For 12 films that contain iron we list here the mean nearest-neighbour distance and surface energy, which were obtained from calculations with MACE-MPA-0, carried out in MACE.

```
crystal	crystal structure	film	mean nearest-neighbour distance (Å)	surface energy (J/m²)
FePt(101)	P4/mmm	6.5 Å	2.638	1.699
FePd(11-20)	WC type	6.8 Å	2.544	1.646
FeTe2(010)	Pnnm	12.5 Å	2.492	0.538
MnFeNiPt(11-20)	R3m	5.3 Å	2.487	2.015
Fe3Co2Pd(100)	Cmmm	6.0 Å	2.466	1.866
FeNi3(111)	Cu3Au type	8.2 Å	2.446	2.298
Al3Fe2(001)	I4/mmm	21.4 Å	2.435	1.136
FeMoSi2(001)	P2_1	14.0 Å	2.361	2.349
FeSi(001)	P2_13	8.8 Å	2.299	2.088
FeAsS(010)	P2_1/c	5.6 Å	2.206	1.008
Ba2FeBiO6(110)	Fm-3m	11.7 Å	2.153	1.190
VFe2N3(11-20)	P3m1	4.5 Å	1.779	1.165
```

Among these crystals the surface energy is highest for FeMoSi2(001), at 2.349 J/m², and lowest for FeTe2(010), at 0.538 J/m². If one sets the mean nearest-neighbour distance against the surface energy, no consistent pattern emerges for these crystals.